Listed below are the electron affinity, ionisation energy and minimum direct gap of 13 films that contain lead, as obtained from calculations at the HSE06@PBE level with GPAW. All structures were first relaxed using PBE, and the present calculations were performed on these relaxed structures.

| crystal | crystal structure | film | electron affinity (eV) | ionisation energy (eV) | minimum direct gap (eV) |
|---|---|---|---|---|---|
| SrPbF4(11-20) | R-3m | 4.2 Å | 1.3 | 7.874 | 6.67 |
| PbCO3(001) | Pnma | 4.3 Å | 2.1 | 6.971 | 5.08 |
| CsPbBr3(010) | Pnma | 4.7 Å | 2.4 | 7.000 | 4.65 |
| BaPbSeS(11-20) | R3m | 4.5 Å | 1.7 | 4.804 | 3.07 |
| Ca2PbO4(010) | Pbam | 19.8 Å | 3.5 | 6.154 | 2.86 |
| CdPbTeS(11-20) | R3m | 6.4 Å | 3.0 | 5.491 | 2.67 |
| SnPbO2(110) | Imma | 3.9 Å | 3.3 | 5.503 | 2.47 |
| SnPb2SeS2(11-20) | P3m1 | 4.3 Å | 3.1 | 5.086 | 2.16 |
| Pb6SeS5(10-10) | P-3m1 | 7.4 Å | 4.0 | 5.551 | 1.62 |
| CaPbB4C4(100) | I422 | 10.8 Å | 3.8 | 4.848 | 1.45 |
| PbSe(110) | rock salt | 13.1 Å | 3.6 | 5.040 | 1.41 |
| K2Pb2SbP(11-20) | P3m1 | 4.4 Å | 2.6 | 3.869 | 1.37 |
| Pb3SeS2(110) | I4/mmm | 9.1 Å | 3.5 | 4.827 | 1.36 |

The largest minimum direct gap in the table belongs to SrPbF4(11-20), with 6.67 eV. At the other end of the range lies Pb3SeS2(110), with 1.36 eV. The data suggest a general tendency: where the ionisation energy is higher, the minimum direct gap is usually larger too. An exception is Pb6SeS5(10-10). Its ionisation energy (5.551 eV) is higher than that of BaPbSeS(11-20) (4.804 eV), yet its minimum direct gap, 1.62 eV, is smaller than the 3.07 eV of BaPbSeS(11-20). The mean minimum direct gap is 1.92 eV for the 5 entries that contain selenium and 3.40 eV for all other entries.